Values of volume per atom and minimum optical phonon frequency were computed with PBE in VASP for 8 crystals of space group Pm-3m. They are listed below. Unlike the other columns, the mean atomic mass is not calculated but taken from the formula.

| crystal | volume per atom (Å³) | min. optical phonon at Γ (cm⁻¹) | mean atomic mass (u) |
|---|---|---|---|
| YTi3N4 | 10.902 | 158.5 | 36.07 |
| K8SeO3 | 26.701 | -49.3 | 36.65 |
| Ca3PbF8 | 14.982 | 85.8 | 39.95 |
| Mg4Se3S | 20.102 | 81.4 | 45.77 |
| ScSn3N4 | 13.874 | 79.6 | 57.14 |
| ScGe4Sn3 | 23.837 | -55.5 | 86.45 |
| Ba3CaBr8 | 36.898 | -32.0 | 90.94 |
| Ba4Se3O | 33.911 | -154.2 | 100.28 |

There is a tendency for the minimum optical phonon frequency to be lower in crystals whose volume per atom is larger. One exception is Ba3CaBr8. Its volume per atom is larger than that of ScGe4Sn3 (36.898 Å³ against 23.837 Å³), but its minimum optical phonon frequency, -32.0 cm⁻¹, is higher than that of ScGe4Sn3, -55.5 cm⁻¹. The table reports imaginary phonon frequencies as negative values. Any such value means that the structure is unstable in its present form.